The table below lists the Poisson's ratio, Young's modulus, transverse speed of sound and longitudinal speed of sound of 12 crystals of four elements, calculated with PBEsol+U in the unnamed code.

```
crystal      structure  Poisson's ratio  Young's modulus (GPa)  transverse speed of sound (km/s)  longitudinal speed of sound (km/s)
Mg3Zn2CdSe6       P31m            0.351                  47.51                               2.0                                 4.2
AlGaCu2Te4         I-4            0.299                  66.71                               2.1                                 4.0
Mg3Zn2CdO6        P31m            0.360                 104.45                               2.9                                 6.2
HfTiPb2O6         P4mm            0.334                 124.51                               2.3                                 4.5
KLaZr2O6        P4/mmm            0.279                 220.91                               4.0                                 7.2
KLaSn2O6        P4/mmm            0.264                 222.34                               3.7                                 6.6
BaCaZr2O6        Fm-3m            0.261                 236.00                               4.2                                 7.4
Ba2ZrSnO6       P4/mmm            0.245                 241.26                               3.8                                 6.5
BaSrHf2O6         Cmmm            0.243                 249.49                               3.5                                 6.1
Ba2ZrHfO6       P4/mmm            0.245                 254.00                               3.7                                 6.4
BaCaHf2O6        Fm-3m            0.253                 254.48                               3.7                                 6.4
Ba2ZrTiO6       P4/mmm            0.241                 261.44                               4.1                                 7.1
```

In the majority of cases, the crystals of higher Poisson's ratio are those of lower Young's modulus. One departure from the trend concerns BaCaHf2O6 and BaSrHf2O6. With 0.253 against 0.243, BaCaHf2O6 has the higher Poisson's ratio, but its Young's modulus (254.48 GPa) is higher than that of BaSrHf2O6 (249.49 GPa). Mg3Zn2CdO6 shows the highest Poisson's ratio in the set, 0.360, while the lowest Poisson's ratio, 0.241, is found for Ba2ZrTiO6.